How crystals of the CsCl type compare in density of states near the Fermi level, Fermi velocity and lattice parameter a

The table below lists the density of states near the Fermi level, Fermi velocity and lattice parameter a of 10 crystals of the CsCl type, all calculated with optB86b-vdW in VASP.

| crystal | DOS within 0.2 eV of the Fermi level (states/eV per atom) | mean Fermi velocity (×10⁵ m/s) | a (Å) |
|---|---|---|---|
| MgAg | 0.282 | 12.71 | 3.299 |
| BePd | 0.414 | 6.05 | 2.818 |
| CuPd | 0.669 | 3.77 | 2.988 |
| ZrZn | 0.292 | 3.23 | 3.314 |
| FeCo | 0.847 | 3.17 | 2.815 |
| LiAg | 0.292 | 9.24 | 3.138 |
| ZnNi | 0.588 | 4.82 | 2.868 |
| MgPd | 0.450 | 7.97 | 3.157 |
| CaPd | 0.378 | 6.37 | 3.490 |
| ScCu | 0.692 | 4.74 | 3.231 |

No crystal in the table exceeds the density of states near the Fermi level of FeCo, at 0.847 states/eV per atom, and none falls below that of MgAg, at 0.282 states/eV per atom. There is a clear tendency here for a higher Fermi velocity to come with a lower density of states near the Fermi level. Not every crystal fits. MgPd has a Fermi velocity of 7.97 ×10⁵ m/s and ZrZn one of 3.23 ×10⁵ m/s, so the Fermi velocity of MgPd is higher. Yet the density of states near the Fermi level of MgPd is higher: 0.450 states/eV per atom against 0.292 states/eV per atom. The Fermi velocity barely differs between ZrZn (3.23 ×10⁵ m/s) and FeCo (3.17 ×10⁵ m/s), but the density of states near the Fermi level clearly does, at 0.292 states/eV per atom and 0.847 states/eV per atom.